## Effective hole mass and minimum direct gap computed for crystals that contain scandium

FLEUR MaX-R8.1 was used to calculate effective hole mass and minimum direct gap at the PBE level for 15 crystals that contain scandium, and the table reports the values obtained. Structures used in these calculations had been relaxed with PBEsol.

| crystal | hole mass (mₑ) | minimum direct gap (eV) |
|---|---|---|
| ScTaO4 (P-4m2) | 1.2 | 3.03 |
| Sc2InN3 (P-3m1) | 0.4 | 2.12 |
| Y2ScAlO6 (P4/mmm) | 0.8 | 2.63 |
| ScAlN2 (P-4m2) | 1.9 | 2.95 |
| YSc2Al2N5 (R-3m) | 0.4 | 1.41 |
| YSc2InN4 (I-4m2) | 0.4 | 0.76 |
| LaYSc2O6 (P4/mmm) | 0.7 | 2.59 |
| Y2ScGaN4 (R3m) | 0.6 | 1.38 |
| ScAlO3 (R3c) | 1.1 | 4.89 |
| LaScAl2O6 (R32) | 1.0 | 3.84 |
| Sc3Al2N5 (Immm) | 0.4 | 1.11 |
| Y2ScGaN4 (R-3m) | 0.6 | 1.41 |
| Sc2InBN4 (R-3m) | 0.7 | 2.00 |
| Sc2Al2InN5 (R-3m) | 0.6 | 1.72 |
| ScInBN3 (P3m1) | 0.6 | 1.55 |

Minimum direct gap ranges from 0.76 eV for YSc2InN4 to 4.89 eV for ScAlO3. The data show a tendency for a larger effective hole mass to go with a larger minimum direct gap. Y2ScGaN4 (R3m) and Sc2InN3 deviate from this tendency. Y2ScGaN4 (R3m) has the larger effective hole mass of the two (0.6 mₑ against 0.4 mₑ), yet its minimum direct gap is smaller than that of Sc2InN3 (1.38 eV against 2.12 eV). The comparison of ScAlN2 with ScAlO3 gives a further deviation. Although the effective hole mass of ScAlN2 is larger (1.9 mₑ against 1.1 mₑ), the minimum direct gap of ScAlN2 is smaller (2.95 eV against 4.89 eV).